In GPAW 26.7.0, we ran r2SCAN+D3(BJ) calculations on 10 sheets that contain sulfur. The table holds the resulting electron affinity, band gap and ionisation energy. Before these calculations, the structures had been relaxed with another method, PBE+D3(BJ).

```
crystal                      form  electron affinity (eV)  band gap (eV)  ionisation energy (eV)
CaBiS2F              single layer                     4.0           0.96                     5.0
As2S3                    2 layers                     3.6           2.20                     5.8
Al2SeS                   3 layers                     4.1           1.85                     5.9
Sb2S3                single layer                     5.0           0.97                     5.9
GeSnSe2S2            single layer                     5.6           0.47                     6.1
GaS        turned 180°, S over Ga                     3.9           2.39                     6.3
InS         turned 180°, S over S                     4.5           1.94                     6.5
GeSnS4                   2 layers                     5.7           1.11                     6.8
SnS2        turned 180°, S over S                     5.3           1.78                     7.1
In2S3       turned 180°, S over S                     5.9           1.27                     7.2
```

The electron affinity ranges from 3.6 eV for As2S3 to 5.9 eV for In2S3. The ionisation energy and the electron affinity tend to move together in this table, although not every pair of crystals follows the pattern. GaS and Sb2S3 go against this tendency. The ionisation energy is 6.3 eV for GaS and 5.9 eV for Sb2S3, so it is higher for GaS, but the electron affinity of GaS is smaller: 3.9 eV compared with 5.0 eV. The tendency is broken once more by InS and GeSnSe2S2. Although the ionisation energy of InS is higher (6.5 eV against 6.1 eV), the electron affinity of InS is smaller, with 4.5 eV against 5.6 eV.